Below you will find 11 crystals of space group R-3m, each with its density of states near the Fermi level and formation energy. These numbers were calculated, not measured: the method is PBEsol, and the program is the unnamed code.

| crystal | DOS within 0.2 eV of the Fermi level (states/eV per atom) | formation energy (eV/atom) |
|---|---|---|
| HfNbC2 | 0.31 | −0.8402 |
| TiMn2B6 | 0.43 | −0.5456 |
| Mn2GaCo4Si | 0.38 | −0.3708 |
| Al2PCl | 0.43 | −0.3366 |
| ZnHgSe2 | 0.42 | −0.2432 |
| InAuSn | 0.36 | −0.2108 |
| ZrW3C4 | 0.41 | −0.1368 |
| Ir3Ru4 | 0.91 | 0.0050 |
| MgTi | 0.76 | 0.2026 |
| MnW | 1.26 | 0.3774 |
| InAuN2 | 0.57 | 0.9521 |

The density of states near the Fermi level runs from 0.31 states/eV per atom for HfNbC2 up to 1.26 states/eV per atom for MnW. There is a tendency here: a higher density of states near the Fermi level usually goes along with a higher formation energy.

The trend is not followed by TiMn2B6 and InAuSn. The density of states near the Fermi level of TiMn2B6 is higher (0.43 states/eV per atom, against 0.36 states/eV per atom for InAuSn), while the formation energy of TiMn2B6, at −0.5456 eV/atom, is lower than the −0.2108 eV/atom of InAuSn. Al2PCl and ZrW3C4 are another exception: Al2PCl has the higher density of states near the Fermi level (0.43 states/eV per atom against 0.41 states/eV per atom), yet its formation energy is lower than that of ZrW3C4 (−0.3366 eV/atom against −0.1368 eV/atom).